Computed mean nearest-neighbour distance and lattice parameter c of crystals of the WC type

This table covers 13 crystals of the WC type. Their mean nearest-neighbour distance and lattice parameter c were obtained from calculations with MACE-MPA-0 in MACE.

```
crystal  mean nearest-neighbour distance (Å)   c (Å)
ErSc                                   3.328  5.3301
HfAl                                   2.952  4.7068
HfV                                    2.867  4.5434
NiAu                                   2.715  4.3641
TiCu                                   2.703  4.5965
FePd                                   2.689  4.3539
HfFe                                   2.665  3.9332
InNi                                   2.660  3.8849
MoGe                                   2.590  3.7518
BeAl                                   2.493  3.8857
HfN                                    2.292  2.8729
NbC                                    2.286  2.9081
CrN                                    2.012  2.5808
```

Of all entries, the largest lattice parameter c belongs to ErSc (5.3301 Å) and the smallest lattice parameter c to CrN (2.5808 Å). In most pairs of crystals, the one whose mean nearest-neighbour distance is larger also has the larger lattice parameter c. Take HfV and TiCu. The mean nearest-neighbour distance of HfV is larger, 2.867 Å against 2.703 Å, but its lattice parameter c, 4.5434 Å, is smaller than that of TiCu, 4.5965 Å.